Data set: bulk modulus and elastic constant C13 of crystals of three elements

The table below gives calculated bulk modulus and elastic constant C13 for 14 crystals of three elements, obtained with r2SCAN as implemented in the unnamed plane-wave code. Mean atomic masses are included for reference and are derived from the formulae, not from the calculations.

```
crystal    structure  bulk modulus (GPa)  mean atomic mass (u)  C13 (GPa)
AlBO3           R-3c              226.76                  17.2       93.3
PdSnH6           R-3               14.10                  28.9        8.5
ZnGeO3           R-3              195.43                  37.2      103.6
CsClO3           R3m               18.02                  43.3       12.0
Al10WMo         P312              136.56                  45.8       62.9
MgCdS2         P-3m1               79.80                  50.2       43.7
Rb2PdC2        P-3m1               34.46                  60.3       10.3
HfCdO3           R3c              187.30                  67.8      130.5
In6SbAs5        P3m1               54.44                  98.8       30.5
W3P2C            R32              287.74                 104.2      203.7
Ti2Co3Ir3       R-3m              275.05                 106.1      138.2
Nb3Al2W3         R32              210.57                 110.5      164.3
InRuSn4       I4/mcm               73.87                 115.1       52.5
TiAlPt2         P4mm              174.10                 116.3      123.4
```

There is a broad tendency for a higher bulk modulus to go with a higher elastic constant C13. One counter-example is AlBO3, whose bulk modulus of 226.76 GPa is higher than the 187.30 GPa of HfCdO3. Even so, its elastic constant C13 is lower, at 93.3 GPa compared with 130.5 GPa. The values of elastic constant C13 span from 8.5 GPa (PdSnH6) up to 203.7 GPa (W3P2C). The 3 crystals that contain tungsten have a mean elastic constant C13 of 143.6 GPa. For the remaining entries the mean is 67.9 GPa.